**Density of states near the Fermi level and energy above the bulk of sheets that contain niobium**

Here you will find 10 sheets that contain niobium, each with its density of states near the Fermi level and energy above the bulk as calculated in VASP 6.6.1 at the r2SCAN+D3(BJ) level.

| crystal | form | DOS within 0.2 eV of the Fermi level (states/eV per atom) | energy above the bulk (J/m²) |
|---|---|---|---|
| Nb2W2MoS10 | 2 layers | 0.33 | 0.51 |
| Nb2CS2 | single layer | 0.30 | 0.50 |
| NbMoSe4 | single layer | 0.54 | 0.48 |
| NbW3Se4S4 | single layer | 0.35 | 0.48 |
| NbS2 | 5 layers | 0.92 | 0.47 |
| Nb2PdS6 | 2 layers | 0.14 | 0.47 |
| Nb2PdSe2S4 | single layer | 0.17 | 0.44 |
| NbF4 | single layer | 0.32 | 0.41 |
| NbSnS4 | single layer | 0.45 | 0.36 |
| NbSnSeS3 | 2 layers | 0.17 | 0.34 |

No clear link between the energy above the bulk and the density of states near the Fermi level shows up in these results. The highest energy above the bulk belongs to Nb2W2MoS10, and the lowest to NbSnSeS3.